# Single layers that contain selenium compared by band gap and effective electron mass

Here you will find 6 single layers that contain selenium, each with its band gap and effective electron mass as calculated in GPAW at the PBEsol+D3(BJ) level. Before these calculations, all structures had been relaxed with r2SCAN+D3(BJ).

```
crystal       band gap (eV)  electron mass (mₑ)
GaSb3Te2SeS3           0.58               0.304
InSe                   1.55               0.173
SnSe2                  0.78               0.315
Bi2Se3                 0.86               0.108
GeAsSe                 1.96               0.538
SiSeS                  0.74               0.256
```

In this table, the effective electron mass and the band gap show no clear relation. The effective electron mass ranges from 0.108 mₑ for Bi2Se3 up to 0.538 mₑ for GeAsSe.